# Density, mean nearest-neighbour distance and formation energy in crystals that contain aluminium

This table covers 8 crystals that contain aluminium. It shows density, mean nearest-neighbour distance and formation energy. Each value is a PET-MAD-S 1.6 result from UPET 0.3.1.

```
crystal              density (g/cm³)  mean nearest-neighbour distance (Å)  formation energy (eV/atom)
LiAlPF (P6_3mc)                 2.60                                 2.07                     -1.3725
ScAlIn4As4N2 (P3m1)             5.25                                 2.32                     -0.3743
AlGa2In3P6 (P3m1)               4.19                                 2.43                     -0.4409
AlRh (CsCl type)                8.14                                 2.58                     -1.1686
Nb6AlGa (Pm-3)                  7.79                                 2.66                     -0.2385
Al8GaInSb10 (Cm)                4.48                                 2.68                     -0.2539
TiAl (R-3m)                     3.78                                 2.84                     -0.2295
LuHfNbAl (Pmm2)                 9.49                                 2.99                     -0.0790
```

As a rule, a larger mean nearest-neighbour distance goes with a higher formation energy. Some crystals may not follow it. Take AlRh and ScAlIn4As4N2. AlRh has the larger mean nearest-neighbour distance, 2.58 Å against 2.32 Å. But its formation energy is lower, -1.1686 eV/atom against -0.3743 eV/atom. LuHfNbAl has the highest formation energy in the table, at -0.0790 eV/atom. LiAlPF has the lowest formation energy, at -1.3725 eV/atom.